Crystals that contain selenium and their mean nearest-neighbour distance, formation energy and density

Below you will find 9 crystals that contain selenium. Their mean nearest-neighbour distance, formation energy and density were computed with PET-OMat-S in UPET 0.3.1.

| crystal | mean nearest-neighbour distance (Å) | formation energy (eV/atom) | density (g/cm³) |
|---|---|---|---|
| Zn5Se2S3 (R3m) | 2.381 | −0.7641 | 4.5 |
| ScAlSeS2 (P2/m) | 2.458 | −1.1520 | 3.2 |
| AlAgSe2 (Amm2) | 2.466 | −0.4928 | 4.7 |
| AlInAg2Se4 (Pm) | 2.494 | −0.4470 | 5.1 |
| Li2VSe2 (Fmm2) | 2.523 | −0.7925 | 3.6 |
| Sr2CrFeSe6 (Fm-3m) | 2.671 | −0.7420 | 5.2 |
| CuBiSe2 (R-3m) | 2.765 | −0.1719 | 7.9 |
| CdSn2Pb3Te3Se3 (Amm2) | 3.007 | −0.4027 | 7.1 |
| Pb2TeSe (P4/mmm) | 3.201 | −0.4634 | 7.8 |

On the whole, a higher formation energy goes with a higher density in this table. Expect some exceptions. Not every pair follows this. For AlAgSe2 the formation energy is −0.4928 eV/atom and the density is 4.7 g/cm³. For Sr2CrFeSe6 they are −0.7420 eV/atom and 5.2 g/cm³. So the higher formation energy here comes with the lower density. The highest formation energy in the table belongs to CuBiSe2 (−0.1719 eV/atom). The lowest formation energy belongs to ScAlSeS2 (−1.1520 eV/atom).